We calculated the elastic constant C33, elastic constant C12 and Debye temperature of 21 crystals of space group P6_3/mmc with PET-MAD-S 1.6 in UPET 0.3.1. The table reports the results.

<table>
<tr><th>crystal</th><th>C33 (GPa)</th><th>C12 (GPa)</th><th>elastic Debye temperature (K)</th></tr>
<tr><td>MgReN2</td><td>416.7</td><td>248.54</td><td>588.3</td></tr>
<tr><td>Ta2CS</td><td>327.0</td><td>90.69</td><td>397.8</td></tr>
<tr><td>MgHfSi</td><td>195.1</td><td>78.46</td><td>374.6</td></tr>
<tr><td>Zr4SiC3</td><td>250.5</td><td>109.41</td><td>564.3</td></tr>
<tr><td>Nb2BP</td><td>364.2</td><td>96.12</td><td>606.4</td></tr>
<tr><td>NaCuAs</td><td>44.5</td><td>84.84</td><td>242.8</td></tr>
<tr><td>Zr2SN2</td><td>260.3</td><td>158.62</td><td>439.2</td></tr>
<tr><td>BeInAs</td><td>29.7</td><td>43.06</td><td>213.0</td></tr>
<tr><td>Ag</td><td>137.7</td><td>68.05</td><td>222.9</td></tr>
<tr><td>Li2MgPb</td><td>52.9</td><td>25.97</td><td>250.6</td></tr>
<tr><td>HfNb2C</td><td>278.3</td><td>136.61</td><td>299.6</td></tr>
<tr><td>Al</td><td>137.2</td><td>72.27</td><td>446.3</td></tr>
<tr><td>LiBeAs</td><td>58.1</td><td>52.18</td><td>443.2</td></tr>
<tr><td>NaAuAs</td><td>34.1</td><td>89.03</td><td>162.3</td></tr>
<tr><td>Nb3Al3C5</td><td>313.4</td><td>161.50</td><td>722.0</td></tr>
<tr><td>NaPd2</td><td>148.7</td><td>61.77</td><td>281.0</td></tr>
<tr><td>LiBeSb</td><td>45.0</td><td>43.10</td><td>314.9</td></tr>
<tr><td>HfTiSi</td><td>213.1</td><td>104.89</td><td>376.1</td></tr>
<tr><td>Pd</td><td>258.3</td><td>160.56</td><td>251.2</td></tr>
<tr><td>CaLaSn</td><td>64.3</td><td>30.70</td><td>243.0</td></tr>
<tr><td>CuScO2</td><td>411.3</td><td>67.87</td><td>483.3</td></tr>
</table>

The Debye temperature ranges from 162.3 K for NaAuAs to 722.0 K for Nb3Al3C5. On the whole, the crystals with the higher elastic constant C33 are also those with the higher Debye temperature. The tendency does not hold for Pd and LiBeAs. Although the elastic constant C33 is higher for Pd, at 258.3 GPa compared with 58.1 GPa, its Debye temperature of 251.2 K is lower than the 443.2 K of LiBeAs. Averaged over the 3 crystals that contain niobium, the Debye temperature is 542.7 K. For the remaining crystals the mean is 349.7 K.